For this exercise we calculated the elastic constant C11 and Poisson's ratio of 7 crystals that contain chlorine with PET-MAD-S 1.6+D3(BJ), using UPET, and collected the results in the table. The mean atomic mass is included for comparison. It is taken from the formula and does not depend on the calculations.

```
crystal	structure	C11 (GPa)	mean atomic mass (u)	Poisson's ratio
AgBiPCl	R3m	75	95.8	0.427
ZnCd2Cl6	P-3m1	62	55.9	0.298
CsSnCl3	cubic perovskite	55	71.6	0.320
Li5Br2Cl3	R-3m	66	30.1	0.226
MgCl2	R-3m	78	31.7	0.241
Cs2CdCl2F2	P4/mmm	50	69.6	0.373
MgZnCl4	P-4m2	54	38.6	0.303
```

- Of the crystals in the table, AgBiPCl has the highest Poisson's ratio, 0.427, and Li5Br2Cl3 has the lowest, 0.226.
- Crystals with a higher Poisson's ratio mostly have a higher mean atomic mass as well, although this is a tendency rather than a strict rule.
- Cs2CdCl2F2 and CsSnCl3 go against this. The Poisson's ratio is higher for Cs2CdCl2F2 (0.373) than for CsSnCl3 (0.320), whereas the mean atomic mass of Cs2CdCl2F2, 69.6 u, is lower than that of CsSnCl3, 71.6 u.